## Crystals of three elements: mean nearest-neighbour distance, bulk modulus and elastic constant C44

Below are mean nearest-neighbour distance, bulk modulus and elastic constant C44 for 6 crystals of three elements. Every value comes from LDA calculations done in SIESTA.

```json
[
  {"crystal": "GaInSe2", "structure": "P6_3mc", "mean nearest-neighbour distance (Å)": 2.5459, "bulk modulus (GPa)": 38, "C44 (GPa)": 11},
  {"crystal": "Zn2PBr", "structure": "R3m", "mean nearest-neighbour distance (Å)": 2.3380, "bulk modulus (GPa)": 46, "C44 (GPa)": 8},
  {"crystal": "SnPbTe2", "structure": "R-3m", "mean nearest-neighbour distance (Å)": 3.1555, "bulk modulus (GPa)": 50, "C44 (GPa)": 53},
  {"crystal": "ZnCd3Se4", "structure": "P-43m", "mean nearest-neighbour distance (Å)": 2.5104, "bulk modulus (GPa)": 64, "C44 (GPa)": 25},
  {"crystal": "MoTeS", "structure": "R3m", "mean nearest-neighbour distance (Å)": 2.5113, "bulk modulus (GPa)": 66, "C44 (GPa)": 26},
  {"crystal": "LiYCu4", "structure": "F-43m", "mean nearest-neighbour distance (Å)": 2.5765, "bulk modulus (GPa)": 118, "C44 (GPa)": 42}
]
```

Crystals with a larger mean nearest-neighbour distance tend to have a higher elastic constant C44 as well, though not in every case. Compared with ZnCd3Se4, GaInSe2 has a larger mean nearest-neighbour distance, 2.5459 Å against 2.5104 Å, and nevertheless a lower elastic constant C44, 11 GPa against 25 GPa. Similar mean nearest-neighbour distance does not mean similar elastic constant C44 here. GaInSe2 (2.5459 Å) and LiYCu4 (2.5765 Å) reach 11 GPa and 42 GPa respectively.